**Table of gap between filled and empty levels and maximum atomic spin moment, point defects in crystals that contain oxygen**

Below are gap between filled and empty levels and maximum atomic spin moment of 13 point defects in crystals that contain oxygen. The values come from TASK calculations run in VASP 6.6.1. Geometry came from a prior HSE06 relaxation.

| crystal | crystal structure | defect | gap between filled and empty levels (eV) | max. spin moment of an atom (μB) |
|---|---|---|---|---|
| Sr2SnO4 | Cmce | V-doped, cell of 28 atoms | 0.801 | 1.1 |
| In2O3 | R-3c | Cu-doped, cell of 30 atoms | 1.232 | 0.9 |
| YTaO4 | C2/c | 25% Mo | 0.696 | 0.9 |
| CdSiSnO5 | C2/c | Cd vacancy, cell of 47 atoms | 0.381 | 0.8 |
| Ti3Pb2O8 | C2/m | Sb-doped, cell of 26 atoms | 0.502 | 0.7 |
| HfSiO4 | I4_1/amd | Ir-doped, cell of 48 atoms | 0.625 | 0.7 |
| Nb2O5 | C2/c | Pt-doped, cell of 28 atoms | 0.626 | 0.6 |
| LiTaO3 | R3c | Sc-doped, cell of 70 atoms | 0.569 | 0.5 |
| KPH2O4 | Fdd2 | Si-doped, cell of 32 atoms | 0.727 | 0.4 |
| MgMoO4 | C2/m | Ta-doped, cell of 24 atoms | 0.168 | 0.4 |
| Zr3GeO8 | I-42m | P-doped, cell of 24 atoms | 1.077 | 0.4 |
| Sc6TeO12 | R-3 | Ti-doped, cell of 38 atoms | 0.788 | 0.2 |
| Sr2GeO4 | Ama2 | La-doped, cell of 28 atoms | 1.520 | 0.2 |

In this set, gap between filled and empty levels does not follow maximum atomic spin moment in any clear way.